Calculated degree of spin polarisation near the Fermi level, maximum atomic spin moment and Fermi velocity of crystals that contain palladium

Values of degree of spin polarisation near the Fermi level, maximum atomic spin moment and Fermi velocity for 8 crystals that contain palladium are given below. They were calculated with VASP at the PBE level.

| crystal | structure | degree of spin polarisation (%) | max. spin moment of an atom (μB) | mean Fermi velocity (×10⁵ m/s) |
|---|---|---|---|---|
| MnFePd2 | Pmmm | 64.82 | 3.795 | 3.475 |
| MnCoPd2 | Cm | 60.48 | 3.690 | 3.216 |
| FePd | NiAs type | 66.20 | 2.930 | 3.535 |
| Fe2CoPd | Pmmm | 72.25 | 2.837 | 2.825 |
| CoCuPd | P3m1 | 66.75 | 1.812 | 3.080 |
| Co3Pd | C2/m | 73.54 | 1.787 | 2.929 |
| NiAgAuPd | Cm | 59.57 | 0.453 | 2.734 |
| NiPdRu | Fmm2 | 10.36 | 0.413 | 2.834 |

Crystals with a larger maximum atomic spin moment mostly have a higher Fermi velocity as well. Compare Fe2CoPd with Co3Pd. The maximum atomic spin moment is 2.837 μB for Fe2CoPd and 1.787 μB for Co3Pd. The Fermi velocity is 2.825 ×10⁵ m/s for Fe2CoPd and 2.929 ×10⁵ m/s for Co3Pd, so Fe2CoPd has the lower Fermi velocity despite its larger maximum atomic spin moment. The mean Fermi velocity is 3.278 ×10⁵ m/s for crystals that contain iron, of which there are 3. For the rest it is 2.959 ×10⁵ m/s.